### Calculated minimum direct gap and effective electron mass of crystals of three elements

For 9 crystals of three elements, the table gives the minimum direct gap and effective electron mass as calculated with WC in SIESTA. A relaxation with PBE provides the crystal structures for these calculations.

| crystal | minimum direct gap (eV) | electron mass (mₑ) |
|---|---|---|
| BaTiO3 (C222_1) | 2.1 | 0.80 |
| Sc5AlN6 (P31m) | 0.7 | 0.45 |
| Mn2HgO4 (Fddd) | 0.6 | 0.43 |
| CaMgGe (half-Heusler) | 1.2 | 0.36 |
| Al3GaO6 (Cm) | 3.7 | 0.34 |
| Mg6ZnSe7 (R-3m) | 1.6 | 0.31 |
| GaIn3O6 (R3) | 1.1 | 0.14 |
| MgZn3Se4 (P3m1) | 1.4 | 0.11 |
| AlIn5P6 (P-4m2) | 0.8 | 0.07 |

For effective electron mass, the values run between 0.07 mₑ for AlIn5P6 and 0.80 mₑ for BaTiO3. In this table, effective electron mass and minimum direct gap show no clear relation.